Here are 7 crystals that contain bismuth. Their volume per atom, density and density of states near the Fermi level were calculated with rVV10 in VASP.

| crystal | volume per atom (Å³) | density (g/cm³) | DOS within 0.2 eV of the Fermi level (states/eV per atom) |
|---|---|---|---|
| Al4BiSb3 (I4mm) | 28.72 | 4.930 | 0.2 |
| Sr2Bi2Te5 (P-3m1) | 38.44 | 5.909 | 1.0 |
| Ba2Bi2Te5 (P-3m1) | 40.41 | 6.076 | 1.1 |
| Ga4BiSb3 (I4mm) | 27.43 | 6.455 | 0.4 |
| Au2Bi2PNCl2 (R3m) | 24.97 | 7.713 | 0.3 |
| SiPbBi2 (R3m) | 35.08 | 7.730 | 0.5 |
| Tl4BiSb3 (I4/mmm) | 31.77 | 9.094 | 0.5 |

The volume per atom and the density of states near the Fermi level tend to move together: larger volume per atom, higher density of states near the Fermi level. One exception is Al4BiSb3. Its volume per atom is larger than that of Ga4BiSb3 (28.72 Å³ vs 27.43 Å³), but its density of states near the Fermi level is lower (0.2 states/eV per atom vs 0.4 states/eV per atom). At 1.1 states/eV per atom, the density of states near the Fermi level of Ba2Bi2Te5 is the highest here. The density of states near the Fermi level of Al4BiSb3, 0.2 states/eV per atom, is the lowest.